For 9 point defects in crystals that contain ruthenium, the density of states near the Fermi level, distance to the site's neighbours and change in volume per atom were calculated with PBEsol using Quantum ESPRESSO 7.5, and the results are collected in the following table.

| crystal | crystal structure | defect | DOS within 0.4 eV of the Fermi level (states/eV per atom) | mean distance to neighbours (Å) | change in volume (%) |
|---|---|---|---|---|---|
| IrRuO4 | P-42_1m | Al-doped, cell of 24 atoms | 0.48 | 1.91 | -1.42 |
| Ni2RuSi6 | P-3m1 | 25% Fe | 0.37 | 2.31 | -0.70 |
| PtRu3 | Pmm2 | 25% Zn | 0.99 | 2.68 | -0.65 |
| Ru | hcp | 6.25% Cu, +1.6% biaxial strain in the (0001) plane | 0.93 | 2.68 | -0.36 |
| NiRuMo6 | Pm-3 | Mn-doped, cell of 32 atoms | 1.08 | 2.73 | 0.21 |
| NbRuO4 | Cmmm | F-doped, cell of 24 atoms | 0.57 | 2.24 | 0.67 |
| RuRe2B2 | P4/mbm | 25% W | 0.54 | 2.64 | 0.84 |
| Al4CoNiRu2 | R-3m | Mo-doped, cell of 32 atoms | 0.38 | 2.56 | 1.00 |
| GaRu | P4/mmm | 25% In, −1.5% biaxial strain in the (001) plane | 0.88 | 2.62 | 4.20 |

In most cases, a crystal with a larger distance to the site's neighbours also has a higher density of states near the Fermi level. Compared with Al-doped IrRuO4, Ni2RuSi6 with 25% Fe has the larger distance to the site's neighbours (2.31 Å against 1.91 Å). Even so, its density of states near the Fermi level is lower: 0.37 states/eV per atom against 0.48 states/eV per atom. Further, the density of states near the Fermi level of Mo-doped Al4CoNiRu2 (0.38 states/eV per atom) is lower than that of F-doped NbRuO4 (0.57 states/eV per atom), even though Mo-doped Al4CoNiRu2 has the larger distance to the site's neighbours of the two, with 2.56 Å against 2.24 Å. Mn-doped NiRuMo6 has the highest density of states near the Fermi level in the table, 1.08 states/eV per atom, and Ni2RuSi6 with 25% Fe the lowest density of states near the Fermi level, 0.37 states/eV per atom. RuRe2B2 with 25% W and GaRu with 25% In have nearly the same distance to the site's neighbours, 2.64 Å and 2.62 Å, but clearly different density of states near the Fermi level, 0.54 states/eV per atom and 0.88 states/eV per atom.